This table gathers 7 point defects in crystals that contain antimony and gives the outward shift of the neighbours, defect formation energy and maximum shift of a host atom of each, as PBE+D3(BJ) predicts them in VASP.

| crystal | crystal structure | defect | mean outward shift of neighbours (Å) | defect formation energy (eV) | max. shift of a host atom (Å) |
|---|---|---|---|---|---|
| BiSbTe2Se | R3m | Bi-on-Sb antisite, +2.4% biaxial strain in the (0001) plane, cell of 35 atoms | 0.05 | -0.3 | 0.08 |
| Sb4Te3Se3 | P1 | Te-on-Se antisite (site 2 of 3), cell of 30 atoms | 0.05 | 0.2 | 0.08 |
| BiSb5Te6Se3 | Cm | Te-on-Sb antisite (site 2 of 5), cell of 30 atoms | 0.02 | 0.9 | 0.14 |
| Sb2Te3 | Pnma | Sb vacancy (6-fold site), cell of 39 atoms | -0.24 | 1.6 | 1.29 |
| SbSeI | Pnma | Se-on-I antisite, cell of 36 atoms | -0.24 | 1.6 | 0.24 |
| InSb3S6 | R3m | S vacancy (site 2 of 6), cell of 29 atoms | -0.18 | 1.6 | 0.19 |
| NaSbTeSe | Pmn2_1 | Na vacancy, cell of 31 atoms | 0.01 | 2.9 | 0.09 |

Between the Bi-on-Sb antisite in BiSbTe2Se, at -0.3 eV, and the Na vacancy in NaSbTeSe, at 2.9 eV, lie the defect formation energies of all the other crystals. Where the defect formation energy is higher, the outward shift of the neighbours tends to be smaller. With a defect formation energy of 2.9 eV, the Na vacancy in NaSbTeSe outranks the Sb vacancy in Sb2Te3 at 1.6 eV. Its outward shift of the neighbours, however, comes out larger: 0.01 Å for the Na vacancy in NaSbTeSe against -0.24 Å for the Sb vacancy in Sb2Te3.